The Poisson's ratio and volume per atom reported here for 15 crystals that contain tantalum are calculated values. They were obtained with UPET, using PET-OMat-S.

```
crystal    structure  Poisson's ratio  volume per atom (Å³)
Ta3Si4Ge2         C2           0.2222                15.272
Ti2Ta3C5        C2/m           0.2366                10.852
Ta2CrMoP4       P3m1           0.2457                14.704
TiTaAl4         P2/m           0.2474                16.044
Ta2VC3          C2/c           0.2496                10.632
TiTa5C2N4         Cm           0.2589                11.624
Ta2NbC3        P-3m1           0.2599                11.300
Ta3Nb2VN6       P31m           0.2636                11.341
Ta2WMoN4        Amm2           0.2750                10.621
TaW3CN3         P3m1           0.2974                10.563
TaVAl2O8          Cm           0.3039                11.608
TaW2Mo         F-43m           0.3212                16.472
TaCrN2          R-3m           0.3271                 9.663
Ti2TaVSi4       Pmm2           0.3601                14.760
TiTa3Si4       Pm-3m           0.3649                16.981
```

The highest Poisson's ratio in the table is found for TiTa3Si4, at 0.3649, and the lowest for Ta3Si4Ge2, at 0.2222. When the crystals are compared by volume per atom, no consistent trend in the Poisson's ratio is observed. Ta2CrMoP4 and Ti2TaVSi4 have nearly the same volume per atom (14.704 Å³ and 14.760 Å³), but their Poisson's ratios differ clearly (0.2457 and 0.3601). The 3 crystals that contain silicon have a mean Poisson's ratio of 0.3157, whereas the mean for the remaining crystals is 0.2739.